# Point defects in crystals that contain barium compared by maximum shift of a host atom and outward shift of the neighbours

Here we collect the maximum shift of a host atom and outward shift of the neighbours of 7 point defects in crystals that contain barium. Every value was calculated with PET-OMat-S, using UPET.

```
crystal     crystal structure                                                      defect  max. shift of a host atom (Å)  mean outward shift of neighbours (Å)
Ba3ZrSn2O9             P4/mmm           Zr-on-Ba antisite (site 1 of 2), cell of 30 atoms                           1.12                                 -0.13
BaSr2Hf3O9             P4/mmm                  Hf vacancy (site 1 of 2), cell of 29 atoms                           0.24                                  0.07
BaLi2GeS4               I-42m                                Ba vacancy, cell of 31 atoms                           0.14                                  0.04
BaPd2BiSb                Pmm2  Ba vacancy (next to 6 Bi, 9 Pd and 3 Sb), cell of 29 atoms                           0.14                                 -0.01
BaPtSi3                  I4mm                         Si-on-Pt antisite, cell of 25 atoms                           0.19                                  0.12
Ba2ZrTiO6               Fm-3m                                Ba vacancy, cell of 29 atoms                           0.10                                  0.05
BaCoO3               P6_3/mmc                                Ba vacancy, cell of 29 atoms                           0.10                                  0.07
```

We looked for a connection between the outward shift of the neighbours and the maximum shift of a host atom in these data, but there is no clear one. Of all the crystals in the table, the Si-on-Pt antisite in BaPtSi3 has the largest outward shift of the neighbours at 0.12 Å, while the Zr-on-Ba antisite in Ba3ZrSn2O9 has the smallest outward shift of the neighbours at -0.13 Å.